Computed minimum optical phonon frequency and formation energy across crystals of space group Cmmm

The table lists the minimum optical phonon frequency and formation energy of 11 crystals of space group Cmmm, calculated with PET-OMat-S in UPET.

\begin{tabular}{lrr}
\hline
crystal & min. optical phonon at Γ (cm⁻¹) & formation energy (eV/atom) \\
\hline
HfMoS4 & 50 & -0.86 \\
CaCd2S3 & -112 & -0.78 \\
HfTiC & 107 & -0.66 \\
YIr2ReSi2 & 46 & -0.66 \\
HfTaCo4Si4 & 53 & -0.63 \\
FeNi3Si8 & 72 & -0.38 \\
NbSi & -91 & -0.31 \\
TaAl6W & 76 & -0.23 \\
Fe4Co5Pt & -97 & 0.04 \\
CdOs4PbB4 & -70 & 0.29 \\
CuRu & -91 & 0.39 \\
\hline
\end{tabular}

CuRu shows the highest formation energy, 0.39 eV/atom. At the other end, HfMoS4 has the lowest formation energy, −0.86 eV/atom. For these crystals, knowing the minimum optical phonon frequency says little about the formation energy.

A negative value in the phonon table stands for an imaginary frequency. Such a mode signals that this form of the structure is not stable.